## Crystals of space group I4_1/a: mean nearest-neighbour distance, maximum zone-centre phonon frequency without LO shift and minimum optical phonon frequency

Listed here are 6 crystals of space group I4_1/a with their mean nearest-neighbour distance, maximum zone-centre phonon frequency without LO shift and minimum optical phonon frequency, calculated with PET-MAD-S 1.6 in UPET.

| crystal | mean nearest-neighbour distance (Å) | max. phonon at Γ, no LO shift (cm⁻¹) | min. optical phonon at Γ (cm⁻¹) |
|---|---|---|---|
| Li4NF | 1.93 | 665 | 139.3 |
| CaMoO4 | 1.89 | 863 | 111.8 |
| MgMoO4 | 1.85 | 855 | 90.3 |
| LiAlH4 | 1.70 | 1803 | 85.8 |
| LaNbO4 | 1.97 | 759 | 78.4 |
| ZnMoO4 | 1.83 | 863 | -42.2 |

The highest maximum zone-centre phonon frequency without LO shift in the table is that of LiAlH4, 1803 cm⁻¹. The lowest is that of Li4NF, 665 cm⁻¹. Crystals with a larger mean nearest-neighbour distance mostly have a lower maximum zone-centre phonon frequency without LO shift. Compare CaMoO4 and MgMoO4. The mean nearest-neighbour distance is 1.89 Å for CaMoO4 and 1.85 Å for MgMoO4. The maximum zone-centre phonon frequency without LO shift of CaMoO4, 863 cm⁻¹, is nevertheless higher than that of MgMoO4, 855 cm⁻¹. We report imaginary phonon frequencies as negative values. Their presence indicates that the structure does not remain stable in this form.